### Crystals that contain fluorine: volume per atom, minimum optical phonon frequency, density and band gap

The table lists volume per atom, minimum optical phonon frequency, density and band gap for 10 crystals that contain fluorine. All values were calculated with optB88-vdW in SIESTA 5.4.2.

| crystal | volume per atom (Å³) | min. optical phonon at Γ (cm⁻¹) | density (g/cm³) | band gap (eV) |
|---|---|---|---|---|
| CdPbPF (P4/nmm) | 20.8 | 24.35 | 7.391 | 0.664 |
| NbSbF (R3m) | 19.7 | 59.75 | 6.572 | 0.000 |
| SrPbF4 (R-3m) | 16.8 | 63.39 | 6.124 | 4.582 |
| BaIF (P4/nmm) | 29.2 | 68.00 | 5.365 | 4.246 |
| BaLiF3 (cubic perovskite) | 12.9 | 150.34 | 5.162 | 6.772 |
| BaBrF (P4/nmm) | 25.7 | 74.19 | 5.086 | 5.226 |
| BaSrF4 (R-3m) | 17.9 | 80.23 | 4.662 | 6.559 |
| Sr2NF (R-3m) | 18.9 | 111.83 | 4.574 | 1.496 |
| BaClF (P4/nmm) | 23.6 | 80.90 | 4.490 | 5.828 |
| SrCaF4 (R-3m) | 14.9 | 115.59 | 3.791 | 6.861 |

The density and the minimum optical phonon frequency tend to move in opposite directions. Crystals with a higher density mostly have a lower minimum optical phonon frequency. Not every pair fits. For BaLiF3, the density is 5.162 g/cm³, higher than the 4.490 g/cm³ of BaClF. Its minimum optical phonon frequency of 150.34 cm⁻¹ is higher than the 80.90 cm⁻¹ of BaClF. No crystal here exceeds BaLiF3 in minimum optical phonon frequency, at 150.34 cm⁻¹. None falls below CdPbPF, at 24.35 cm⁻¹.